Distance to the site's neighbours and maximum atomic spin moment computed for point defects in crystals that contain sulfur

Calculations with r2SCAN+rVV10 in VASP were carried out for 9 point defects in crystals that contain sulfur, and the resulting distance to the site's neighbours and maximum atomic spin moment are tabulated below.

```
crystal    crystal structure                      defect  mean distance to neighbours (Å)  max. spin moment of an atom (μB)
SnPS3                     Pc                      25% Al                           2.9529                              0.27
TiMoTe2S2              P-6m2   W-doped, cell of 24 atoms                           2.7068                              0.12
CdCu2GeS4             Pmn2_1                    12.5% Br                           2.6845                              0.21
Mo2TeSe2S               P3m1                      25% Cl                           2.5929                              0.86
NiPS3                   C2/m                      25% Mg                           2.5709                              1.41
ZrS2               CdI2 type  Ag-doped, cell of 27 atoms                           2.5629                              0.16
SnS2               CdI2 type  Ru-doped, cell of 27 atoms                           2.4007                              1.25
HfSnS4                 P-3m1  Fe-doped, cell of 24 atoms                           2.3860                              2.16
Gd2SO2                 P-3m1                     8.33% N                           2.3472                              6.79
```

The distance to the site's neighbours ranges from 2.3472 Å for Gd2SO2 with 8.33% N to 2.9529 Å for SnPS3 with 25% Al. A tendency is seen for the maximum atomic spin moment to be smaller in crystals whose distance to the site's neighbours is larger. An exception is SnPS3 with 25% Al: its distance to the site's neighbours is larger than that of Ag-doped ZrS2 (2.9529 Å against 2.5629 Å), yet its maximum atomic spin moment is larger (0.27 μB against 0.16 μB).